### Crystals that contain aluminium compared by Young's modulus, bulk modulus and mean nearest-neighbour distance

Below are the Young's modulus, bulk modulus and mean nearest-neighbour distance of 14 crystals that contain aluminium. Each value comes from a GFN1-xTB calculation carried out in tblite.

| crystal | structure | Young's modulus (GPa) | bulk modulus (GPa) | mean nearest-neighbour distance (Å) |
|---|---|---|---|---|
| AlPd7 | Fm-3m | 60 | 140.66 | 2.793 |
| AlGa2As3 | Pm | 69 | 57.69 | 2.449 |
| AlGa5As6 | P31m | 72 | 51.12 | 2.464 |
| AlGa2As3 | C222_1 | 74 | 59.12 | 2.446 |
| Al2GaIn4P7 | R3m | 75 | 68.92 | 2.474 |
| AlGa4As4P | Cm | 76 | 57.03 | 2.444 |
| Al2GaIn3P6 | P3m1 | 79 | 69.14 | 2.471 |
| Al4As3P | R3m | 79 | 67.83 | 2.399 |
| Al7SbAs2P4 | Cm | 83 | 69.78 | 2.388 |
| Al8As5P3 | P2 | 84 | 68.58 | 2.387 |
| Al3GaAs2P2 | Pm | 87 | 66.68 | 2.389 |
| Al3GaInBP6 | Cm | 87 | 77.35 | 2.294 |
| AlGaInP3 | C222_1 | 88 | 72.00 | 2.425 |
| Al3AsP2 | Pmm2 | 90 | 69.56 | 2.391 |

The mean nearest-neighbour distance and the Young's modulus largely run against each other: a larger mean nearest-neighbour distance usually comes with a lower Young's modulus. AlGaInP3 and Al7SbAs2P4 provide a counterexample. The mean nearest-neighbour distance of AlGaInP3 is larger (2.425 Å against 2.388 Å), but the Young's modulus of AlGaInP3 is higher (88 GPa against 83 GPa). Among these crystals, Al3GaInBP6 has the smallest mean nearest-neighbour distance, 2.294 Å, and AlPd7 the largest, 2.793 Å.